## The formation energy, maximum zone-centre phonon frequency without LO shift and mean nearest-neighbour distance of crystals of space group Cmcm

The table lists the formation energy, maximum zone-centre phonon frequency without LO shift and mean nearest-neighbour distance of 6 crystals of space group Cmcm. All values were calculated with MACE-MPA-0+D3(BJ) in MACE.

```
crystal    formation energy (eV/atom)  max. phonon at Γ, no LO shift (cm⁻¹)  mean nearest-neighbour distance (Å)
MgAgPO4                       −2.1905                                  1046                               1.7310
CaAgPO4                       −2.4004                                  1028                               1.7775
SrAgPO4                       −2.3691                                  1009                               1.8080
NbAuSe2O7                     −1.2995                                   828                               1.8373
NaSbO3                        −1.8221                                   802                               2.0634
Lu3NbO7                       −3.5454                                   924                               2.0725
```

At the top of the range in mean nearest-neighbour distance stands Lu3NbO7, with 2.0725 Å. At the bottom stands MgAgPO4, with 1.7310 Å. When the crystals are compared, a higher maximum zone-centre phonon frequency without LO shift is usually matched by a smaller mean nearest-neighbour distance. Lu3NbO7 is an exception. Its maximum zone-centre phonon frequency without LO shift is higher than that of NbAuSe2O7 (924 cm⁻¹ against 828 cm⁻¹). Yet its mean nearest-neighbour distance, 2.0725 Å, is larger than that of NbAuSe2O7, 1.8373 Å.